The table below lists the density and mean nearest-neighbour distance of 10 crystals of space group Cm, calculated with SevenNet-0 in SevenNet. The mean atomic mass is not a result of the calculations. It follows directly from the formula.

```
crystal,density (g/cm³),mean atomic mass (u),mean nearest-neighbour distance (Å)
FeCo5,8.80,58.42,2.45
SrTaPbBiO6,7.40,78.07,2.09
GaIn3N4,6.52,58.78,2.08
Hf4Se3S5,6.34,92.60,2.58
MgSn3PbTe2Se3,6.14,107.97,2.86
AlIn2Sb2As,4.99,95.84,2.63
Y3ScZrHfO10,4.99,46.34,2.12
Al2Ga2AsN3,4.64,38.79,2.01
Al5InN6,4.03,27.81,1.92
Al2GaInAsP3,3.71,50.79,2.41
```

The mean nearest-neighbour distance and the mean atomic mass broadly follow each other in this table: where one is larger, the other is mostly higher. Compare FeCo5 and SrTaPbBiO6: FeCo5 has a larger mean nearest-neighbour distance, 2.45 Å against 2.09 Å, and still its mean atomic mass of 58.42 u is lower than the 78.07 u of SrTaPbBiO6.

Likewise, Y3ScZrHfO10 has a larger mean nearest-neighbour distance than GaIn3N4, at 2.12 Å compared with 2.08 Å, and still its mean atomic mass is lower, with 46.34 u for Y3ScZrHfO10 against 58.78 u for GaIn3N4. Of all entries, MgSn3PbTe2Se3 has the largest mean nearest-neighbour distance (2.86 Å), while Al5InN6 has the smallest (1.92 Å).